## Computed band gaps for crystals of two elements

We calculate band gaps for 6 crystals of two elements with HSE06, running the unnamed code, and list the results below. We take structures that were relaxed beforehand with r2SCAN+rVV10, not with the method of these calculations. The column of mean atomic mass comes from the chemical formula alone.

<table>
<tr><th>crystal</th><th>structure</th><th>mean atomic mass (u)</th><th>band gap (eV)</th></tr>
<tr><td>CrCl3</td><td>R-3</td><td>39.6</td><td>3.9</td></tr>
<tr><td>Se2C</td><td>P4_2/mnm</td><td>56.7</td><td>2.6</td></tr>
<tr><td>SnS2</td><td>R-3m</td><td>60.9</td><td>2.3</td></tr>
<tr><td>Sc2Se3</td><td>Pnma</td><td>65.4</td><td>0.9</td></tr>
<tr><td>SnTe</td><td>Pnma</td><td>123.2</td><td>0.5</td></tr>
<tr><td>CO2</td><td>fluorite</td><td>14.7</td><td>0.0</td></tr>
</table>

The band gap and the mean atomic mass vary here without any clear connection.